Let me start with what is in the table: 6 crystals of space group P4mm that contain selenium and their minimum optical phonon frequency and volume per atom, each value from a GPAW 26.7.0 calculation with PBEsol.

\begin{tabular}{lrr}
\hline
crystal & min. optical phonon at Γ (cm⁻¹) & volume per atom (Å³) \\
\hline
Na2Zn2SeC & 72 & 17.237 \\
NaLiCu2Se2 & 64 & 17.320 \\
Li2Ag2TeSe & 58 & 19.708 \\
Na2Au2TeSe & -62 & 22.869 \\
Na2Ag2TeSe & 46 & 22.951 \\
GeSnTeSe & 36 & 26.956 \\
\hline
\end{tabular}

Broadly, crystals with a larger volume per atom have a lower minimum optical phonon frequency, though not every pair follows this. Not every pair fits. With 22.951 Å³, Na2Ag2TeSe has a larger volume per atom than Na2Au2TeSe (22.869 Å³), and still its minimum optical phonon frequency of 46 cm⁻¹ is higher than that of Na2Au2TeSe, −62 cm⁻¹. If we look down the volume per atom column, GeSnTeSe has the largest volume per atom, 26.956 Å³, while Na2Zn2SeC has the smallest volume per atom, 17.237 Å³.

So look at the table of phonon frequencies here. Whenever you see a negative number, read it as an imaginary frequency. That tells us the structure isn't stable in this form. Some of these crystals exist only on paper, and calculations of this kind cannot tell whether all of them can be made.